This table collects calculated electron affinity, minimum direct gap and ionisation energy for 13 films with (110) faces, obtained with HSE06@PBE in GPAW. These calculations start from structures relaxed with another method, r2SCAN.

```
crystal,crystal structure,film,electron affinity (eV),minimum direct gap (eV),ionisation energy (eV)
NbN(110),I4_1md,17.5 Å,2.2,0.8,3.0
Si3Ge(110),Cmcm,"19.0 Å, H-capped",3.6,1.5,4.9
Pb7SeS6(110),C2/m,8.3 Å,3.4,1.8,5.1
Li4HN(110),I4_1/a,3.4 Å,1.3,2.3,3.6
BaSe(110),rock salt,11.6 Å,2.0,2.4,4.3
SnC(110),zinc blende,"9.0 Å, H-capped",2.4,2.6,4.9
SiGe(110),zinc blende,"4.0 Å, H-capped",2.5,2.9,5.4
Sr2SeS(110),P4/mmm,15.5 Å,1.8,3.4,5.2
BeSe(110),zinc blende,14.6 Å,3.2,3.7,6.4
Rb2ICl(110),P4/mmm,14.6 Å,1.4,4.5,5.8
HfO2(110),I4_1/amd,4.2 Å,2.1,4.5,6.6
SiO2(110),C222_1,8.8 Å,3.7,4.7,8.3
Nb2O5(110),C2/m,7.3 Å,3.4,5.2,7.9
```

The largest minimum direct gap in the table belongs to Nb2O5(110) (5.2 eV), the smallest to NbN(110) (0.8 eV). Crystals with a higher ionisation energy mostly have a larger minimum direct gap as well, though not without exception. The tendency does not hold for Si3Ge(110) and Li4HN(110). With 4.9 eV against 3.6 eV, Si3Ge(110) leads in ionisation energy, while its minimum direct gap of 1.5 eV is smaller than the 2.3 eV of Li4HN(110). Another counterexample is found in Pb7SeS6(110) and BaSe(110). With 5.1 eV, Pb7SeS6(110) has a higher ionisation energy than BaSe(110) with 4.3 eV, while its minimum direct gap (1.8 eV) is smaller than that of BaSe(110) (2.4 eV). A mean minimum direct gap of 4.8 eV holds for the 3 crystals that contain oxygen, and a mean of 2.6 eV for all others.